Each row below is one of 13 crystals that contain bismuth, with its minimum optical phonon frequency, elastic constant C11 and elastic constant C13 as calculated by UPET 0.3.1 using PET-MAD-S 1.6.

| crystal | structure | min. optical phonon at Γ (cm⁻¹) | C11 (GPa) | C13 (GPa) |
|---|---|---|---|---|
| CuBiN2 | I-42d | 86.32 | 129 | 116.2 |
| AlGa4BiN6 | P3m1 | 37.72 | 311 | 78.8 |
| Sr3Bi2O8 | R-3m | −113.18 | 102 | 64.7 |
| Ti4AlBiC2 | P-6m2 | 68.85 | 265 | 52.8 |
| La2Pd2Bi | P4/mbm | 51.18 | 96 | 46.7 |
| K2TaBiO6 | P4/mmm | −155.27 | 363 | 35.8 |
| GaIn2BiP2 | P3m1 | 40.09 | 99 | 30.3 |
| GeBi2Te2Se2 | R3m | 31.75 | 52 | 30.3 |
| Al2BiAs | P3m1 | 57.16 | 94 | 26.9 |
| InTlBi2 | P4/mmm | 21.43 | 24 | 20.1 |
| CuBiBr4 | R-3m | −74.76 | 27 | 19.7 |
| Ba4BiSb | I4mm | 46.70 | 46 | 13.7 |
| Na6BiAs | P-6m2 | 41.68 | 38 | 4.8 |

Looking at elastic constant C13 and elastic constant C11 side by side, most crystals with a higher elastic constant C13 also show a higher elastic constant C11. One exception is CuBiN2. Its elastic constant C13 is higher than that of K2TaBiO6 (116.2 GPa against 35.8 GPa), yet its elastic constant C11 is lower (129 GPa against 363 GPa). InTlBi2 likewise does not follow the tendency when set against Ba4BiSb. With 20.1 GPa, its elastic constant C13 is higher than the 13.7 GPa of Ba4BiSb, while its elastic constant C11 is lower, at 24 GPa compared with 46 GPa. The 3 crystals that contain aluminium have a mean elastic constant C11 of 223 GPa. The others average 98 GPa.

Some entries in the phonon table may be negative. These are imaginary frequencies, and their presence means that the structure is not stable in this form.